## Values of density of states near the Fermi level and work function for sheets that contain niobium

For 6 sheets that contain niobium, the table gives the density of states near the Fermi level and work function as calculated with r2SCAN+rVV10 in VASP 6.6.1. The crystal structures had been relaxed beforehand with r2SCAN+D3(BJ).

```
crystal           form  DOS within 0.2 eV of the Fermi level (states/eV per atom)  work function (eV)
NbS2          3 layers                                                       0.91                 6.3
NbWTe4    single layer                                                       0.62                 5.1
NbMoSe4   single layer                                                       0.55                 5.7
NbMoS4        2 layers                                                       0.46                 6.2
NbWS4         2 layers                                                       0.41                 6.1
TaNbPdS6  single layer                                                       0.13                 5.7
```

Across these crystals, the work function gives no clear indication of the density of states near the Fermi level. In the table, the highest density of states near the Fermi level belongs to NbS2 (0.91 states/eV per atom) and the lowest density of states near the Fermi level to TaNbPdS6 (0.13 states/eV per atom).